### Table of work function, net spin moment per atom and density of states near the Fermi level for films that contain nickel

For 12 films that contain nickel, the table gives work function, net spin moment per atom and density of states near the Fermi level as calculated with LDA in SIESTA. Relaxation of the structures was done separately, with PBEsol.

| crystal | crystal structure | film | work function (eV) | net moment per atom (μB) | DOS within 0.2 eV of the Fermi level (states/eV per atom) |
|---|---|---|---|---|---|
| Fe3Ni2Pt(100) | Cmmm | 3.6 Å | 4.85 | 1.78 | 0.960 |
| NiAgAu(0001) | – | 14 Å, Ni at the surface | 4.69 | 0.17 | 1.314 |
| Co2NiMo2(110) | I4/mmm | 5.5 Å | 4.56 | 0.56 | 1.508 |
| SrNiO2(001) | Cmcm | 5.6 Å | 3.19 | 0.17 | 0.807 |
| BaCoNiAs2(100) | I-4m2 | 4.0 Å | 4.40 | 0.11 | 0.844 |
| MnCoNiPt(110) | Pmm2 | 8.5 Å | 5.03 | 1.51 | 1.288 |
| NiPd(10-10) | R-3m | 5.4 Å | 4.98 | 0.56 | 1.776 |
| NiPt(11-20) | R-3m | 8.0 Å | 5.00 | 0.55 | 1.807 |
| FeNi(110) | P4/mmm | 10.5 Å | 4.55 | 1.66 | 0.904 |
| FeCoNi(100) | I4mm | 6.1 Å | 4.27 | 1.70 | 1.088 |
| MnFeNiPd(110) | Pmm2 | 4.3 Å | 4.76 | 2.00 | 0.943 |
| Fe2Ni(0001) | CdI2 type | 12.1 Å | 3.86 | 2.00 | 1.282 |

The 5 crystals that contain iron have a mean net spin moment per atom of 1.83 μB, the others one of 0.52 μB. Across this table, density of states near the Fermi level and net spin moment per atom are not clearly related.